The table below lists 12 crystals of space group P3m1 with their density, minimum optical phonon frequency and maximum zone-centre phonon frequency without LO shift. All values were calculated with r2SCAN in GPAW.

| crystal | density (g/cm³) | min. optical phonon at Γ (cm⁻¹) | max. phonon at Γ, no LO shift (cm⁻¹) |
|---|---|---|---|
| VGe2B | 5.6 | 145.33 | 513.5 |
| TiSiC2 | 3.6 | 99.86 | 820.1 |
| Si3Sn | 3.6 | 74.00 | 469.4 |
| MgSiAs2 | 3.5 | 56.39 | 456.1 |
| SiGe7 | 5.0 | 54.13 | 395.3 |
| CdZnS2 | 4.5 | 53.03 | 328.5 |
| AlGaInAs3 | 4.9 | 49.31 | 362.0 |
| Al3SbAs2 | 3.9 | 40.07 | 381.9 |
| Pb2SeS | 7.5 | 29.49 | 205.7 |
| CdHg2Te3 | 7.0 | 19.97 | 145.0 |
| CdHg2Se3 | 7.1 | 16.92 | 182.9 |
| GaSnPbH | 7.7 | -87.19 | 1350.4 |

On the whole, a higher density goes with a lower minimum optical phonon frequency in this table. Expect some exceptions. The tendency does not hold for VGe2B and Al3SbAs2. The density of VGe2B is 5.6 g/cm³ and that of Al3SbAs2 is 3.9 g/cm³, but the minimum optical phonon frequency of VGe2B (145.33 cm⁻¹) is higher than that of Al3SbAs2 (40.07 cm⁻¹). The mean density is 3.9 g/cm³ for the 4 crystals that contain silicon and 6.0 g/cm³ for all others. In the table below, a negative phonon frequency stands for an imaginary one. An imaginary frequency means the structure is not stable in this form.